The table below lists the longitudinal speed of sound and mean nearest-neighbour distance of 12 crystals of space group Imm2, calculated with PET-OMat-S in UPET.

```json
[
  {"crystal": "Al5Sb4P", "longitudinal speed of sound (km/s)": 4.94, "mean nearest-neighbour distance (Å)": 2.574},
  {"crystal": "CoNiIrSi6", "longitudinal speed of sound (km/s)": 5.97, "mean nearest-neighbour distance (Å)": 2.344},
  {"crystal": "MgZnCd2Se4", "longitudinal speed of sound (km/s)": 3.85, "mean nearest-neighbour distance (Å)": 2.571},
  {"crystal": "GaFe2N3", "longitudinal speed of sound (km/s)": 6.65, "mean nearest-neighbour distance (Å)": 1.861},
  {"crystal": "AlWN2", "longitudinal speed of sound (km/s)": 6.64, "mean nearest-neighbour distance (Å)": 2.116},
  {"crystal": "Al3SbAs2", "longitudinal speed of sound (km/s)": 5.32, "mean nearest-neighbour distance (Å)": 2.515},
  {"crystal": "TaNbMo2", "longitudinal speed of sound (km/s)": 5.23, "mean nearest-neighbour distance (Å)": 2.761},
  {"crystal": "Ta2GeTe", "longitudinal speed of sound (km/s)": 4.40, "mean nearest-neighbour distance (Å)": 2.688},
  {"crystal": "ZrHf2V", "longitudinal speed of sound (km/s)": 3.54, "mean nearest-neighbour distance (Å)": 2.802},
  {"crystal": "ZrHf3N4", "longitudinal speed of sound (km/s)": 5.99, "mean nearest-neighbour distance (Å)": 2.269},
  {"crystal": "Al5GaIn2As8", "longitudinal speed of sound (km/s)": 4.99, "mean nearest-neighbour distance (Å)": 2.503},
  {"crystal": "CoRhRu", "longitudinal speed of sound (km/s)": 5.90, "mean nearest-neighbour distance (Å)": 2.580}
]
```

In most cases, the crystal with the larger mean nearest-neighbour distance has the lower longitudinal speed of sound. Against the tendency, the longitudinal speed of sound of TaNbMo2 is higher than that of MgZnCd2Se4 (5.23 km/s against 3.85 km/s), even though TaNbMo2 has the larger mean nearest-neighbour distance (2.761 Å against 2.571 Å). Likewise, CoRhRu has a larger mean nearest-neighbour distance than Al5GaIn2As8, at 2.580 Å compared with 2.503 Å, and still its longitudinal speed of sound is higher, with 5.90 km/s for CoRhRu against 4.99 km/s for Al5GaIn2As8. At the top of the range in mean nearest-neighbour distance sits ZrHf2V with 2.802 Å, and at the bottom GaFe2N3 with 1.861 Å. Although the mean nearest-neighbour distance of MgZnCd2Se4 (2.571 Å) is close to that of CoRhRu (2.580 Å), their longitudinal speed of sound differs clearly, 3.85 km/s for MgZnCd2Se4 and 5.90 km/s for CoRhRu.